**Gap between filled and empty levels, maximum atomic spin moment and distance to the site's neighbours of antimony-doped crystals**

Using VASP with r2SCAN, we computed the gap between filled and empty levels, maximum atomic spin moment and distance to the site's neighbours of 9 antimony-doped crystals. The table summarizes the results.

| crystal | crystal structure | defect | gap between filled and empty levels (eV) | max. spin moment of an atom (μB) | mean distance to neighbours (Å) |
|---|---|---|---|---|---|
| MgSiN2 | Pna2_1 | Sb-doped, cell of 32 atoms | 0.71 | 0.30 | 2.404 |
| SiC | Cm | Sb-doped, cell of 32 atoms | 0.57 | 0.17 | 2.180 |
| SnS2 | I-42d | Sb-doped, cell of 30 atoms | 0.51 | 0.14 | 2.510 |
| ZrHfGe2O8 | I-4 | Sb-doped, cell of 24 atoms | 0.32 | 0.27 | 1.999 |
| Si3Ge3N8 | Pm | Sb-doped, cell of 28 atoms | 0.31 | 0.21 | 2.028 |
| K2SnAs2 | Ibam | Sb-doped, cell of 30 atoms | 0.31 | 0.09 | 2.715 |
| MgTe | wurtzite | Sb-doped, cell of 36 atoms | 0.00 | 0.25 | 2.820 |
| YHSe | P-6m2 | Sb-doped, cell of 24 atoms | 0.00 | 0.26 | 3.020 |
| ScAgS2 | R3m | Sb-doped, cell of 28 atoms | 0.00 | 0.20 | 2.884 |

Broadly, a larger distance to the site's neighbours goes with a smaller gap between filled and empty levels in this set. Sb-doped MgSiN2 runs against this trend: its distance to the site's neighbours is larger than that of Sb-doped ZrHfGe2O8 (2.404 Å against 1.999 Å), yet its gap between filled and empty levels, at 0.71 eV, is larger than the 0.32 eV of Sb-doped ZrHfGe2O8. The 3 crystals that contain silicon have a mean gap between filled and empty levels of 0.53 eV, the others 0.19 eV.